## Crystals that contain silicon: density of states near the Fermi level and volume per atom

The density of states near the Fermi level and volume per atom of 10 crystals that contain silicon in this table come from PBE calculations in the unnamed plane-wave code. PBE tends to overestimate volumes slightly, so the densities here are likely slightly too low.

```
crystal     structure  DOS within 0.2 eV of the Fermi level (states/eV per atom)  volume per atom (Å³)
Zr2V2SiGe        P4mm                                                      0.489                 16.71
TaNbVSi6           P2                                                      0.426                 14.12
Si3C             C2/m                                                      0.166                 15.69
CoWSi4         P4/mmm                                                      0.291                 14.22
HfTi3Si4         Pmm2                                                      0.518                 15.60
Ti3NbSi4         Pmmm                                                      0.614                 14.97
Zr2NbVSi4        Pmmm                                                      0.544                 16.23
Si2GeC         Pmc2_1                                                      0.090                 15.27
HfV3Si4          Pmm2                                                      0.625                 14.45
Zr2TaNbSi4       Pmmm                                                      0.484                 16.93
```

The volume per atom does not follow the density of states near the Fermi level in any clear way here. Of all crystals here, Zr2TaNbSi4 has the largest volume per atom and TaNbVSi6 the smallest.